The following table collects minimum direct gaps for 9 crystals that contain germanium. These are calculated values, obtained with PBEsol using GPAW 26.7.0. These calculations start from structures that had been relaxed with rev-vdW-DF2, not with the method used for the values themselves. Unlike the other columns, the mean atomic mass does not come from the calculations but from the formula of each crystal.

| crystal | structure | mean atomic mass (u) | minimum direct gap (eV) |
|---|---|---|---|
| GeSnO2 | Cmc2_1 | 55.83 | 2.029 |
| Ge3SnSe2S2 | Pm | 69.83 | 0.950 |
| Sc3GeSbSe7 | P3m1 | 73.50 | 0.905 |
| Y2Ge2O5 | P-3m1 | 44.79 | 0.834 |
| GeTe | Pnma | 100.11 | 0.398 |
| GeBiSbTe4 | Cm | 130.54 | 0.300 |
| GeBiSbS4 | Cm | 75.94 | 0.291 |
| Ge2BiSb3Te8 | Cm | 124.31 | 0.274 |
| GeBi2Sb2Te7 | P-3m1 | 135.61 | 0.268 |

Of all the crystals listed, GeSnO2 has the largest minimum direct gap, at 2.029 eV. The smallest minimum direct gap belongs to GeBi2Sb2Te7, at 0.268 eV. If we compare the mean atomic mass with the minimum direct gap, we see a general tendency for a higher mean atomic mass to come with a smaller minimum direct gap. The tendency is not without exceptions. Compare Ge3SnSe2S2 with Y2Ge2O5: the mean atomic mass of Ge3SnSe2S2, 69.83 u, is higher than the 44.79 u of Y2Ge2O5, and yet the minimum direct gap of Ge3SnSe2S2, 0.950 eV, is larger than that of Y2Ge2O5, 0.834 eV. On average, the minimum direct gap is 0.283 eV for the 4 crystals that contain bismuth and 1.023 eV for the rest.